### Calculated maximum zone-centre phonon frequency without LO shift and elastic constant C12 of crystals that contain ruthenium

Listed below are the maximum zone-centre phonon frequency without LO shift and elastic constant C12 of 17 crystals that contain ruthenium. The numbers come from calculations with MACE-MPA-0 as the method and MACE 0.3.16 as the code. The mean atomic mass is given for reference and is obtained from the formula alone.

```
crystal              max. phonon at Γ, no LO shift (cm⁻¹)  mean atomic mass (u)  C12 (GPa)
TaNbRuW (F-43m)                                     229.4                139.69      244.8
LaZnRu2 (P6_3/mmc)                                  251.4                101.61      146.7
VRu3 (Cu3Au type)                                   146.3                 88.54      212.8
Co3Ag2Ru (P3m1)                                     242.9                 82.27      132.6
ZnNiRu2 (P4/mmm)                                    206.6                 81.55      181.6
Co3Ru2Mo (P3m1)                                     232.0                 79.15      197.7
FeRu (CsCl type)                                    175.0                 78.46      186.5
Co2Cu2Ru (I4/mmm)                                   244.8                 69.21      138.5
Co6PtRuC2 (P4/mmm)                                  571.8                 67.38      136.3
CoIr2RuSi8 (P4mm)                                   361.3                 64.09      127.8
Ba3CaRu2S9 (P-3m1)                                  361.3                 62.85       48.7
CrCoRuSi (F-43m)                                    276.8                 60.02      200.6
Ba3ZrRu2O9 (P4/mmm)                                 655.6                 56.62      103.7
Al2CoRu (I4/mmm)                                    359.8                 53.49      102.2
Ni2RuSi6 (P-3m1)                                    327.3                 43.00      133.7
Ti2Al5Ru (P4/mmm)                                   328.3                 41.46      130.0
K2ZrRuO6 (Fm-3m)                                    774.9                 36.65       67.2
```

- The highest elastic constant C12 in this set belongs to TaNbRuW (244.8 GPa) and the lowest to Ba3CaRu2S9 (48.7 GPa).
- As a rule, where the elastic constant C12 is higher, the maximum zone-centre phonon frequency without LO shift is lower.
- Co6PtRuC2 and Al2CoRu go against this tendency: Co6PtRuC2 has the higher elastic constant C12 (136.3 GPa against 102.2 GPa), yet its maximum zone-centre phonon frequency without LO shift is higher, 571.8 cm⁻¹ against 359.8 cm⁻¹.
- Likewise, the elastic constant C12 of CrCoRuSi is higher than that of Co3Ag2Ru, with 200.6 GPa against 132.6 GPa, while the maximum zone-centre phonon frequency without LO shift of CrCoRuSi is higher, at 276.8 cm⁻¹ against 242.9 cm⁻¹.